The following values of substitution energy, distance to the site's neighbours, density of states near the Fermi level and change in volume per atom were calculated for 9 point defects in crystals that contain zirconium with PBEsol, using VASP.

| crystal | crystal structure | defect | substitution energy (eV) | mean distance to neighbours (Å) | DOS within 0.4 eV of the Fermi level (states/eV per atom) | change in volume (%) |
|---|---|---|---|---|---|---|
| ZrTa4C5 | I4/m | Ge-doped, cell of 30 atoms | 4.0 | 2.444 | 0.319 | 3.64 |
| ZrHfSi2 | Amm2 | Ga-doped, cell of 24 atoms | 0.4 | 2.714 | 0.294 | 0.65 |
| Zr3O | P6_322 | N-doped, cell of 24 atoms | 1.7 | 2.234 | 0.712 | 0.22 |
| ZrTiSi2Ge2 | P2 | Sc-doped, cell of 24 atoms | 0.4 | 2.801 | 0.388 | −0.12 |
| ZrV2 | I4_1/amd | Hf-doped, −1.2% biaxial strain in the (001) plane, cell of 24 atoms | −0.1 | 3.022 | 1.760 | −0.16 |
| Zr4Co7Si6 | Im-3m | Hf-doped, cell of 34 atoms | 0.0 | 2.726 | 0.529 | −0.22 |
| ZrPt3Si4 | Pm | Ta-doped, −3% biaxial strain in the (001) plane, cell of 32 atoms | 0.2 | 2.715 | 0.449 | −0.63 |
| Zr3Tl | Pm-3n | Au-doped, cell of 32 atoms | −1.1 | 3.058 | 0.896 | −0.98 |
| Zr2CuSb3 | P-4m2 | Ge-doped, cell of 24 atoms | 0.7 | 2.775 | 0.588 | −1.22 |

At 4.0 eV, the substitution energy of Ge-doped ZrTa4C5 is the highest in the set. That of Au-doped Zr3Tl, −1.1 eV, is the lowest. Crystals with a larger distance to the site's neighbours tend to have a lower substitution energy. The tendency does not hold for Sc-doped ZrTiSi2Ge2 and Hf-doped Zr4Co7Si6. The distance to the site's neighbours of Sc-doped ZrTiSi2Ge2 is larger, 2.801 Å against 2.726 Å, but its substitution energy, 0.4 eV, is higher than that of Hf-doped Zr4Co7Si6, 0.0 eV. Defect energies are for neutral defects, with atoms exchanged with the pure elements.